Results for point defects in crystals that contain bismuth: outward shift of the neighbours, maximum shift of a host atom and defect formation energy

Here I collect 9 point defects in crystals that contain bismuth together with their outward shift of the neighbours, maximum shift of a host atom and defect formation energy. All values come from my own PET-OMAD-S calculations in UPET.

| crystal | crystal structure | defect | mean outward shift of neighbours (Å) | max. shift of a host atom (Å) | defect formation energy (eV) |
|---|---|---|---|---|---|
| Zn2BiSbO6 | R-3 | Zn vacancy, cell of 39 atoms | 0.127 | 0.26 | 4.3 |
| BiSb3Te5Se | – | Sb vacancy (site 2 of 3), sheet, cell of 19 atoms | 0.050 | 1.78 | 1.4 |
| Pd3Bi2S2 | R-3m | Bi-on-S antisite, cell of 28 atoms | 0.137 | 0.48 | 0.8 |
| GaInBiAs | Pmm2 | In-on-Bi antisite, +2.4% biaxial strain in the (100) plane, cell of 32 atoms | -0.115 | 0.49 | -0.1 |
| ScBiTe2Se | – | Se-on-Te antisite (next to 2 Bi and 1 Sc), sheet, cell of 20 atoms | -0.026 | 0.09 | -0.4 |
| AlGaBiAs | R3m | Ga-on-As antisite, cell of 28 atoms | -0.067 | 0.12 | 1.2 |
| La4Cu3Bi8 | P-4m2 | Cu vacancy (site 2 of 3), cell of 29 atoms | -0.083 | 0.09 | 0.0 |
| AgBiSe2 | R-3m | Bi vacancy, cell of 27 atoms | 0.215 | 0.26 | 1.6 |
| Bi7AsSe4 | P3m1 | As-on-Bi antisite (site 2 of 7), cell of 36 atoms | -0.096 | 0.16 | 0.2 |

If I compare two crystals from the table, the one with the larger outward shift of the neighbours more often than not has the higher defect formation energy. Not every pair fits. For the Se-on-Te antisite in ScBiTe2Se and the As-on-Bi antisite in Bi7AsSe4 the outward shift of the neighbours is -0.026 Å and -0.096 Å, the defect formation energy -0.4 eV and 0.2 eV, so the Se-on-Te antisite in ScBiTe2Se has the lower defect formation energy in spite of its larger outward shift of the neighbours. Of the crystals in the table, 3 contain arsenic. Their mean outward shift of the neighbours is -0.093 Å, against 0.070 Å for the remaining ones. At one end of the range in outward shift of the neighbours stands the Bi vacancy in AgBiSe2 with 0.215 Å, at the other the In-on-Bi antisite in GaInBiAs with -0.115 Å.